Each of the 13 films with (110) faces that contain sulfur in this table comes with its ionisation energy, surface energy and mean nearest-neighbour distance, as calculated with r2SCAN in VASP.

| crystal | crystal structure | film | ionisation energy (eV) | surface energy (J/m²) | mean nearest-neighbour distance (Å) |
|---|---|---|---|---|---|
| CdZnS2(110) | I-42d | 4.0 Å | 6.32 | 0.4 | 2.3061 |
| Sr2SeS(110) | P4/mmm | 15.5 Å | 4.76 | 0.4 | 3.0388 |
| ZrSeS(110) | Imma | 5.3 Å | 6.03 | 0.5 | 2.4735 |
| Mg2SeS(110) | P4/mmm | 13.3 Å | 5.66 | 0.4 | 2.6059 |
| Pb2SeS(110) | P4/mmm | 12.0 Å | 4.61 | 0.2 | 2.7715 |
| GaCuS2(110) | I-42d | 11.3 Å | 5.49 | 0.5 | 2.2513 |
| BeS(110) | zinc blende | 10.3 Å | 6.77 | 0.7 | 2.0628 |
| PbS(110) | rock salt | 12.5 Å | 4.69 | 0.3 | 2.7599 |
| AlCuS2(110) | I-42d | 7.4 Å | 5.62 | 0.6 | 2.2145 |
| ZrSnS4(110) | Imma | 7.7 Å | 6.43 | 0.4 | 2.4433 |
| Ba2MgSO6(110) | Fm-3m | 8.2 Å | 5.17 | 1.1 | 1.9427 |
| HfSnS4(110) | Imma | 5.1 Å | 6.25 | 0.4 | 2.3905 |
| AgGaS2(110) | I-42d | 4.1 Å | 6.53 | 0.4 | 2.2666 |

Of all the crystals here, Sr2SeS(110) has the largest mean nearest-neighbour distance (3.0388 Å) and Ba2MgSO6(110) the smallest (1.9427 Å). A larger mean nearest-neighbour distance mostly comes with a lower surface energy. Compare ZrSeS(110) with AgGaS2(110). ZrSeS(110) has a larger mean nearest-neighbour distance, 2.4735 Å against 2.2666 Å, and still its surface energy, at 0.5 J/m², is higher than that of AgGaS2(110), at 0.4 J/m².